**Summary of band gap, surface energy and mean nearest-neighbour distance in films that contain fluorine**

For 8 films that contain fluorine, band gap, surface energy and mean nearest-neighbour distance were calculated with PBE in VASP 6.6.1 and are tabulated below.

```
crystal         crystal structure    film  band gap (eV)  surface energy (J/m²)  mean nearest-neighbour distance (Å)
MgF2(101)                  rutile   5.2 Å           5.93                    0.7                                1.940
VNiF(11-20)                   R3m   3.9 Å           0.00                    1.3                                2.126
KF(001)                 rock salt  13.6 Å           5.16                    0.2                                2.692
CdF2(111)                fluorite  15.9 Å           2.98                    0.3                                2.379
CsSbF6(11-20)                 R-3   8.2 Å           5.13                    0.1                                2.069
Cd3Br4F2(100)              I4/mmm   8.1 Å           2.33                    0.1                                2.458
PdPtF8(100)                    C2  10.1 Å           0.00                    0.4                                1.922
Cs2PdI2F4(100)               C2/m   8.8 Å           1.25                    0.1                                2.391
```

No clear link between the mean nearest-neighbour distance and the band gap appears here. Similar mean nearest-neighbour distance, different band gap: MgF2(101) has 1.940 Å and 5.93 eV, PdPtF8(100) has 1.922 Å and 0.00 eV.